For this exercise we computed the density of states near the Fermi level and Fermi velocity of 10 crystals of three elements with r2SCAN+SOC, using VASP, and collected the results in the following table. All calculations start from structures that were relaxed with PBE in a previous step. Keep in mind that the mean atomic mass needs no calculation at all: the formula alone determines it.

```json
[
  {"crystal": "GaTlBi2 (P4/mmm)", "mean atomic mass (u)": 173.02, "DOS within 0.2 eV of the Fermi level (states/eV per atom)": 0.5, "mean Fermi velocity (×10⁵ m/s)": 5.7},
  {"crystal": "GaAuBi2 (P4/mmm)", "mean atomic mass (u)": 171.16, "DOS within 0.2 eV of the Fermi level (states/eV per atom)": 0.5, "mean Fermi velocity (×10⁵ m/s)": 7.3},
  {"crystal": "AlRu2W (Heusler)", "mean atomic mass (u)": 103.24, "DOS within 0.2 eV of the Fermi level (states/eV per atom)": 1.0, "mean Fermi velocity (×10⁵ m/s)": 2.2},
  {"crystal": "TaWN2 (P-6m2)", "mean atomic mass (u)": 98.20, "DOS within 0.2 eV of the Fermi level (states/eV per atom)": 0.4, "mean Fermi velocity (×10⁵ m/s)": 5.1},
  {"crystal": "NbGe2Sn (P-4m2)", "mean atomic mass (u)": 89.22, "DOS within 0.2 eV of the Fermi level (states/eV per atom)": 0.8, "mean Fermi velocity (×10⁵ m/s)": 3.5},
  {"crystal": "TaSiGe2 (P-4m2)", "mean atomic mass (u)": 88.57, "DOS within 0.2 eV of the Fermi level (states/eV per atom)": 0.7, "mean Fermi velocity (×10⁵ m/s)": 3.4},
  {"crystal": "HfSiGe2 (Pm)", "mean atomic mass (u)": 87.96, "DOS within 0.2 eV of the Fermi level (states/eV per atom)": 0.5, "mean Fermi velocity (×10⁵ m/s)": 4.4},
  {"crystal": "AlRu2Mo (Heusler)", "mean atomic mass (u)": 81.27, "DOS within 0.2 eV of the Fermi level (states/eV per atom)": 1.0, "mean Fermi velocity (×10⁵ m/s)": 2.4},
  {"crystal": "ZrSiGe2 (Amm2)", "mean atomic mass (u)": 66.14, "DOS within 0.2 eV of the Fermi level (states/eV per atom)": 0.4, "mean Fermi velocity (×10⁵ m/s)": 4.7},
  {"crystal": "TiNbC2 (P4/mmm)", "mean atomic mass (u)": 41.20, "DOS within 0.2 eV of the Fermi level (states/eV per atom)": 0.3, "mean Fermi velocity (×10⁵ m/s)": 6.7}
]
```

On the whole, the density of states near the Fermi level falls as the Fermi velocity rises: where the Fermi velocity is higher, the density of states near the Fermi level is usually lower. Contrary to this tendency, GaAuBi2 has a higher Fermi velocity than TaWN2 (7.3 ×10⁵ m/s against 5.1 ×10⁵ m/s), while its density of states near the Fermi level is higher (0.5 states/eV per atom against 0.4 states/eV per atom).